The table covers 8 crystals of space group R-3m. Its columns give the elastic constant C33 and Poisson's ratio, as calculated with PBEsol in VASP.

| crystal | C33 (GPa) | Poisson's ratio |
|---|---|---|
| CuPt | 361.76 | 0.3276 |
| SrZnO2 | 189.32 | 0.4057 |
| CsBiSe2 | 63.57 | 0.2688 |
| In2BrCl | 22.73 | 0.3814 |
| BaTiF6 | 115.21 | 0.3076 |
| AuIrTe2 | 249.53 | 0.3740 |
| NbAlC2 | 445.25 | 0.2659 |
| Li3Ga2 | 94.01 | 0.1598 |

The Poisson's ratio ranges from 0.1598 for Li3Ga2 to 0.4057 for SrZnO2. In this table, the Poisson's ratio and the elastic constant C33 show no clear relation. The Poisson's ratio is almost equal for In2BrCl (0.3814) and AuIrTe2 (0.3740). The elastic constant C33 is not: 22.73 GPa against 249.53 GPa.